# Computed longitudinal speed of sound, elastic constant C12 and elastic constant C11 of crystals of four elements

I calculated longitudinal speed of sound, elastic constant C12 and elastic constant C11 for 7 crystals of four elements with PET-OMAD-S, using UPET 0.3.1. The results are collected in the table below.

```
crystal,longitudinal speed of sound (km/s),C12 (GPa),C11 (GPa)
Al6GaBP8 (P-42m),7.624,67.19,135.38
Y2ScInN4 (R3m),6.999,105.70,326.94
ZrTa3Nb4N8 (P3m1),6.842,190.20,500.13
VWSi2Ge2 (P4/mmm),6.434,122.69,303.06
Mg2Cd6Se5S3 (R3m),4.382,46.65,114.30
Zn2CdTeSe2 (P3m1),3.779,37.77,84.17
CsHgIBr2 (P4/mmm),2.658,17.83,41.88
```

Crystals with a higher elastic constant C11 mostly have a higher elastic constant C12 as well. An exception is Y2ScInN4: its elastic constant C11 (326.94 GPa) is higher than that of VWSi2Ge2 (303.06 GPa), yet its elastic constant C12 (105.70 GPa) is lower than that of VWSi2Ge2 (122.69 GPa). The largest value of elastic constant C12 in this set, 190.20 GPa, is that of ZrTa3Nb4N8. The smallest, 17.83 GPa, is that of CsHgIBr2.